**A table of band gap and minimum optical phonon frequency for crystals of space group P3m1**

For 11 crystals of space group P3m1, the band gap and minimum optical phonon frequency were calculated with r2SCAN+D3(BJ) using the unnamed plane-wave code, and the results are given below.

```json
[
  {"crystal": "Mo4Se3S5", "band gap (eV)": 0.5, "min. optical phonon at Γ (cm⁻¹)": 18.9},
  {"crystal": "Cd4Hg2Te3Se3", "band gap (eV)": 0.0, "min. optical phonon at Γ (cm⁻¹)": 15.9},
  {"crystal": "GaIn3Se3S", "band gap (eV)": 1.0, "min. optical phonon at Γ (cm⁻¹)": 17.7},
  {"crystal": "Al3AsP2", "band gap (eV)": 1.7, "min. optical phonon at Γ (cm⁻¹)": 82.8},
  {"crystal": "W2MoS6", "band gap (eV)": 0.9, "min. optical phonon at Γ (cm⁻¹)": 21.9},
  {"crystal": "MgZn3S4", "band gap (eV)": 2.9, "min. optical phonon at Γ (cm⁻¹)": 52.8},
  {"crystal": "ZrHfSe2S2", "band gap (eV)": 0.9, "min. optical phonon at Γ (cm⁻¹)": 23.9},
  {"crystal": "W4TeS7", "band gap (eV)": 0.3, "min. optical phonon at Γ (cm⁻¹)": 16.9},
  {"crystal": "ZrTiSe2S2", "band gap (eV)": 0.3, "min. optical phonon at Γ (cm⁻¹)": 29.3},
  {"crystal": "BiTeI", "band gap (eV)": 1.5, "min. optical phonon at Γ (cm⁻¹)": 60.6},
  {"crystal": "PTeI", "band gap (eV)": 0.9, "min. optical phonon at Γ (cm⁻¹)": 78.8}
]
```

The minimum optical phonon frequency and the band gap tend to rise together: a higher minimum optical phonon frequency usually goes with a larger band gap. ZrTiSe2S2 and GaIn3Se3S break the pattern. The minimum optical phonon frequency is 29.3 cm⁻¹ for ZrTiSe2S2 and 17.7 cm⁻¹ for GaIn3Se3S, yet the band gap of ZrTiSe2S2, 0.3 eV, is smaller than the 1.0 eV of GaIn3Se3S. The comparison of PTeI and MgZn3S4 gives one more exception. For PTeI, the minimum optical phonon frequency is 78.8 cm⁻¹ and the band gap is 0.9 eV, while for MgZn3S4 they are 52.8 cm⁻¹ and 2.9 eV, so here the higher minimum optical phonon frequency comes with a band gap that is smaller.